Below are the minimum optical phonon frequency, volume per atom, band gap and elastic constant C11 of 15 crystals of space group I4/m. All values come from calculations with PBEsol in VASP 6.6.1.

| crystal | min. optical phonon at Γ (cm⁻¹) | volume per atom (Å³) | band gap (eV) | C11 (GPa) |
|---|---|---|---|---|
| YAl4N5 | −150.3 | 9.72 | 2.3 | 451.1 |
| Sc4GaN5 | 100.0 | 10.90 | 0.5 | 381.0 |
| Sc4InN5 | 166.0 | 11.47 | 0.9 | 379.7 |
| NbNi4 | 184.3 | 11.62 | 0.0 | 316.4 |
| Sr2HfTiO6 | −26.5 | 12.61 | 2.7 | 286.9 |
| YIn4N5 | 134.4 | 12.94 | 0.6 | 304.0 |
| Ba2CaWO6 | 40.6 | 14.60 | 2.9 | 198.6 |
| Ba2HfPbO6 | 21.2 | 14.84 | 2.2 | 236.5 |
| Pt4Mo | 118.8 | 14.93 | 0.0 | 449.4 |
| ScAg4 | 108.4 | 17.18 | 0.0 | 153.2 |
| ScAu4 | 77.7 | 17.21 | 0.0 | 202.8 |
| Zr5Se4 | 87.2 | 21.47 | 0.0 | 119.8 |
| Mg4Sc | 153.0 | 22.63 | 0.0 | 64.7 |
| B2Te5 | 85.2 | 25.43 | 0.6 | 60.7 |
| Ga2Te5 | 60.7 | 30.13 | 0.7 | 49.7 |

No crystal in the table has an elastic constant C11 above that of YAl4N5, which is 451.1 GPa, and none has one below that of Ga2Te5, which is 49.7 GPa. The volume per atom mostly runs against the elastic constant C11: crystals with a higher elastic constant C11 generally show a smaller volume per atom. An exception can be seen in Pt4Mo and Sr2HfTiO6. With an elastic constant C11 of 449.4 GPa against 286.9 GPa, Pt4Mo has the higher elastic constant C11, and still its volume per atom is larger: 14.93 Å³ against 12.61 Å³ for Sr2HfTiO6. A mean elastic constant C11 of 378.9 GPa is found for the 4 crystals that contain nitrogen, against 194.4 GPa for the remaining ones.

The band gaps here come from PBEsol, which usually gives values below the measured ones. Any negative frequency in this table is an imaginary frequency. It indicates that this form of the structure is not stable.